# Computed minimum direct gap, volume per atom and formation energy across crystals of four elements

We ran PBEsol calculations in VASP for 18 crystals of four elements, and the table shows the resulting minimum direct gap, volume per atom and formation energy. The mean atomic mass is not a calculated result. It follows directly from the formula.

| crystal | structure | minimum direct gap (eV) | volume per atom (Å³) | formation energy (eV/atom) | mean atomic mass (u) |
|---|---|---|---|---|---|
| Ca2PH3O6 | P-62m | 1.289 | 10.24 | -2.03 | 17.5 |
| Sc3Ti2N3O4 | Immm | 0.448 | 11.09 | -2.32 | 28.1 |
| NaTi2BiO6 | I-42m | 2.172 | 11.31 | -2.50 | 42.4 |
| YTi2AuO6 | Pmn2_1 | 1.242 | 11.71 | -2.67 | 47.8 |
| HfTiSn2O6 | Fm-3m | 1.712 | 12.75 | -2.42 | 56.0 |
| LiTi2AlO6 | Pmm2 | 3.197 | 13.07 | -2.76 | 22.6 |
| Ca3ZrHfO7 | I4mm | 3.457 | 13.85 | -3.25 | 41.8 |
| Y2VAlO7 | Cm | 2.881 | 13.93 | -3.19 | 33.4 |
| ZrHf2Pb3O9 | Cmmm | 2.382 | 14.00 | -2.60 | 80.9 |
| CsLuC2O6 | C2/c | 4.580 | 15.08 | -2.21 | 42.8 |
| MgGeSnS3 | P3m1 | 0.294 | 20.26 | -0.69 | 52.0 |
| AlInCu2Se4 | I-4 | 0.276 | 22.69 | -0.50 | 73.1 |
| Zr2Sn2SeS7 | Cm | 0.244 | 23.39 | -0.91 | 60.3 |
| Al5SbAs5P | Cm | 0.768 | 23.42 | -0.27 | 55.2 |
| ZnPb4Te4Se | R3m | 0.613 | 30.29 | -0.33 | 148.4 |
| NaAg2SbTe4 | I-42m | 0.162 | 34.30 | -0.12 | 108.9 |
| RbGeI2Br | Cm | 0.739 | 38.88 | -1.03 | 98.4 |
| Cs2SnI3Br3 | Fmm2 | 0.284 | 39.46 | -1.26 | 111.7 |

The volume per atom spans from 10.24 Å³ for Ca2PH3O6 up to 39.46 Å³ for Cs2SnI3Br3. There is a general trend in the table for the mean atomic mass to be higher where the volume per atom is larger. The trend does not hold for Y2VAlO7 and YTi2AuO6. Y2VAlO7 has a larger volume per atom than YTi2AuO6 (13.93 Å³ and 11.71 Å³). Its mean atomic mass of 33.4 u is still lower than the 47.8 u of YTi2AuO6.